In the table below are the density of states near the Fermi level and distance to the site's neighbours of 17 point defects in crystals that contain vanadium. These values were not taken from elsewhere but calculated by us with PBEsol in VASP.

```
crystal,crystal structure,defect,DOS within 0.4 eV of the Fermi level (states/eV per atom),mean distance to neighbours (Å)
HfV2,cubic Laves,"Y-doped, cell of 24 atoms",1.701,3.15
ZrV2,I4_1/amd,"Ti-doped, −1.2% biaxial strain in the (001) plane, cell of 24 atoms",1.744,2.98
VPt3,Cu3Au type,12.5% Ti,0.986,2.74
V3Si,Pm-3n,"Mo-doped, cell of 32 atoms",1.214,2.73
VPd3,I4/mmm,20% W,0.823,2.72
VAl3,I4/mmm,20% Fe,0.384,2.71
V3Co,Pm-3n,12.5% Ga,1.038,2.61
Ta2VWP4,P3m1,25% Se,0.462,2.59
VSe2,–,"8.33% Nb, sheet",0.587,2.56
VNi2,Immm,"11.1% Nb, −0.5% biaxial strain in the (100) plane",0.848,2.54
VMo3N4,P-3m1,"25% F, −1% biaxial strain in the (0001) plane",0.498,2.50
Zr3VC4,Pm-3m,"Ta-doped, cell of 32 atoms",0.347,2.30
Ti4V3MoN4,Pmm2,25% S,0.806,2.18
TaVC2,R-3m,14.3% W,0.407,2.15
VCrWN3,P3m1,16.7% C,0.495,2.09
VBO3,R-3c,"Ti-doped, cell of 40 atoms",0.429,2.00
VSi3C4,P3m1,"B-doped, cell of 32 atoms",0.274,1.93
```

In most cases, the crystals whose density of states near the Fermi level is higher are also those whose distance to the site's neighbours is larger. This tendency does not hold everywhere. Ti4V3MoN4 with 25% S has a higher density of states near the Fermi level than VAl3 with 20% Fe (0.806 states/eV per atom against 0.384 states/eV per atom), yet its distance to the site's neighbours of 2.18 Å is smaller than the 2.71 Å of VAl3 with 20% Fe. Taking the mean density of states near the Fermi level separately, we obtain 0.343 states/eV per atom for the 3 crystals that contain carbon and 0.858 states/eV per atom for all others.